Below are 10 crystals with the zinc-blende structure. The band gaps in the table come from G0W0@LDA calculations run in ABINIT 10.8.3. The crystal structures were relaxed with PBEsol beforehand, and these calculations use those geometries. The calculations do not produce the mean atomic mass. It is taken from the formula.

| crystal | mean atomic mass (u) | band gap (eV) |
|---|---|---|
| CuBr | 72 | 1.379 |
| AlN | 20 | 4.860 |
| ZnTe | 96 | 2.062 |
| BeS | 21 | 4.567 |
| SiC | 20 | 2.293 |
| BAs | 43 | 1.859 |
| BN | 12 | 6.223 |
| AgCl | 72 | 2.693 |
| GaN | 42 | 3.048 |
| ScN | 29 | 3.558 |

The band gap and the mean atomic mass tend to move in opposite directions in this table. Compare ScN with SiC: at 3.558 eV against 2.293 eV, the band gap of ScN is larger, while its mean atomic mass of 29 u is higher than the 20 u of SiC.

For BN 6.223 eV, AlN 4.860 eV, GaN 3.048 eV, where only one element moves down the group, the band gap goes down each time. The band gap ranges from 1.379 eV for CuBr up to 6.223 eV for BN.